Computed minimum direct gap, ionisation energy and electron affinity of selected films that contain nitrogen

The following 13 films that contain nitrogen were calculated with PBE+D3, using CP2K 2026.2. For each crystal the table shows the minimum direct gap, ionisation energy and electron affinity. Structural relaxation was done beforehand with PBEsol.

| crystal | crystal structure | film | minimum direct gap (eV) | ionisation energy (eV) | electron affinity (eV) |
|---|---|---|---|---|---|
| Mg2SiSnN4(100) | I-4 | 11.8 Å | 0.256 | 5.3 | 5.11 |
| Ge3N4(0001) | P6_3/m | 6.2 Å | 1.191 | 6.2 | 5.03 |
| AlGaAsN(11-20) | R3m | 7.1 Å | 0.472 | 5.0 | 4.50 |
| InAlN2(010) | Pna2_1 | 6.6 Å | 1.344 | 5.5 | 4.20 |
| AlB2PN2(100) | Imm2 | 5.3 Å | 0.738 | 4.5 | 4.10 |
| Si6P2N4O3(010) | – | 8 Å, P at the surface | 1.444 | 5.5 | 4.05 |
| Al2PN(11-20) | R3m | 6.9 Å | 1.397 | 5.3 | 3.91 |
| Al2GaN3(11-20) | P3m1 | 4.7 Å | 1.625 | 5.3 | 3.74 |
| GaAlN2(010) | Cm | 7.9 Å | 2.277 | 5.7 | 3.45 |
| AlN(10-10) | wurtzite | 8.1 Å | 2.635 | 5.6 | 3.07 |
| Al5GaN6(10-10) | P31m | 14.1 Å | 2.977 | 5.9 | 2.90 |
| MgSiN2(100) | Pna2_1 | 7.9 Å | 2.289 | 4.9 | 2.67 |
| Si6Sb2N4O3(010) | – | 8 Å, Sb at the surface | 1.364 | 4.0 | 2.67 |

The electron affinity and the minimum direct gap tend to move in opposite directions here: a larger electron affinity usually comes with a smaller minimum direct gap. Compare GaAlN2(010) with Si6Sb2N4O3(010). Although GaAlN2(010) has the larger electron affinity (3.45 eV versus 2.67 eV), its minimum direct gap of 2.277 eV is larger than the 1.364 eV of Si6Sb2N4O3(010). Looking at the minimum direct gap column, the largest value is 2.977 eV for Al5GaN6(10-10) and the smallest is 0.256 eV for Mg2SiSnN4(100).